**A table of maximum atomic spin moment and change in volume per atom for point defects in crystals that contain titanium**

Using the unnamed code with PBEsol, the maximum atomic spin moment and change in volume per atom were calculated for 9 point defects in crystals that contain titanium, and the table below gives the values.

| crystal | crystal structure | defect | max. spin moment of an atom (μB) | change in volume (%) |
|---|---|---|---|---|
| TiBe3 | R-3m | 11.1% V | 0.603 | −1.06 |
| TiNi4GeO8 | F-43m | 12.5% N | 1.484 | −1.04 |
| TiAl4Mo | C2/m | Cr-doped, cell of 24 atoms | 1.033 | −0.89 |
| CaTiO3 | Pnma | V-doped, cell of 40 atoms | 0.620 | −0.56 |
| TiNbRu2 | P4/mmm | Co-doped, cell of 32 atoms | 1.360 | −0.46 |
| TiZnO3 | R-3 | Ga-doped, cell of 40 atoms | 0.099 | −0.23 |
| TiO2 | Imma | 5% N, +3% biaxial strain in the (100) plane | 0.505 | 0.61 |
| PbTiO3 | P4mm | In-doped, cell of 30 atoms | 0.172 | 1.07 |
| ZrTiO4 | C2/m | Nb-doped, cell of 36 atoms | 0.135 | 1.26 |

- On the whole, a larger maximum atomic spin moment goes with a smaller change in volume per atom in this table.
- Against this trend, Co-doped TiNbRu2 has a larger maximum atomic spin moment than TiBe3 with 11.1% V (1.360 μB and 0.603 μB), but a change in volume per atom that is larger, −0.46 % as opposed to −1.06 %.
- Further, the change in volume per atom of In-doped PbTiO3 (1.07 %) is larger than that of Ga-doped TiZnO3 (−0.23 %), even though In-doped PbTiO3 has the larger maximum atomic spin moment of the two, with 0.172 μB against 0.099 μB.